**The minimum direct gap and volume per atom of crystals of space group I4/mmm from calculation**

The minimum direct gap and volume per atom reported here for 14 crystals of space group I4/mmm are calculated values. I obtained them with r2SCAN, as implemented in VASP, and list them in the table. I obtained the mean atomic mass from the chemical formula alone, not from the calculations.

```
crystal      mean atomic mass (u)  minimum direct gap (eV)  volume per atom (Å³)
K2MgCl4                        35                    5.962                 27.02
Sr2HfO4                        60                    4.431                 15.16
Ba2ScGaO4F2                    49                    4.074                 13.67
Lu2MgO4                        63                    4.074                 11.48
MgSc2O4                        25                    3.499                 10.79
Mg2CdO3                        35                    3.202                 10.88
Ta2PbBi2O9                     81                    3.181                 13.59
La2MgO4                        52                    3.001                 13.52
SrC2                           37                    2.795                 19.13
MgPb2Te2Se                    129                    1.414                 31.24
Ag5I4F                        107                    1.399                 27.78
Ba3Pb2O7                       78                    0.998                 17.06
HfPb2Se4                      130                    0.703                 28.90
CsAuBr3                       114                    0.694                 34.94
```

Crystals with a higher mean atomic mass tend to have a smaller minimum direct gap, although the trend is not strict. I find a departure from this tendency in Sr2HfO4 and Mg2CdO3. The mean atomic mass is 60 u for Sr2HfO4 and 35 u for Mg2CdO3, so it is higher for Sr2HfO4, yet the minimum direct gap of Sr2HfO4, 4.431 eV, is larger than the 3.202 eV of Mg2CdO3. I also find the opposite behaviour for Lu2MgO4 and SrC2, where the higher mean atomic mass belongs to Lu2MgO4 (63 u, compared with 37 u for SrC2) but the minimum direct gap of Lu2MgO4, 4.074 eV, is larger than the 2.795 eV obtained for SrC2. The mean minimum direct gap is 1.574 eV among the 4 crystals that contain lead and 3.313 eV among those that do not. Of the crystals in the table, K2MgCl4 has the largest minimum direct gap, 5.962 eV, and CsAuBr3 has the smallest, 0.694 eV.